**Distance to the site's neighbours, change in volume per atom and density of states near the Fermi level of point defects in crystals that contain carbon**

What follows is a table of distance to the site's neighbours, change in volume per atom and density of states near the Fermi level for 7 point defects in crystals that contain carbon, computed with WC in GPAW 26.7.0.

| crystal | crystal structure | defect | mean distance to neighbours (Å) | change in volume (%) | DOS within 0.4 eV of the Fermi level (states/eV per atom) |
|---|---|---|---|---|---|
| NbSiC2 | P3m1 | 25% N | 2.024 | −2.371 | 0.389 |
| HfMoCO | P3m1 | 25% Nb | 2.285 | −1.227 | 0.426 |
| Si3Ge3SnC | Pm | 16.7% As | 2.505 | 0.346 | 0.183 |
| Ti2CN | R-3m | 25% O | 2.178 | 0.359 | 0.332 |
| MoSiC2 | P3m1 | 25% Nb | 2.099 | 1.318 | 0.305 |
| Cr2AlC | P6_3/mmc | 25% V | 2.001 | 2.122 | 0.793 |
| Nb2AlC | P6_3/mmc | 25% Sn | 3.047 | 2.154 | 0.416 |

In this table the density of states near the Fermi level and the change in volume per atom show no clear relation to each other. The change in volume per atom ranges from −2.371 % for NbSiC2 with 25% N up to 2.154 % for Nb2AlC with 25% Sn.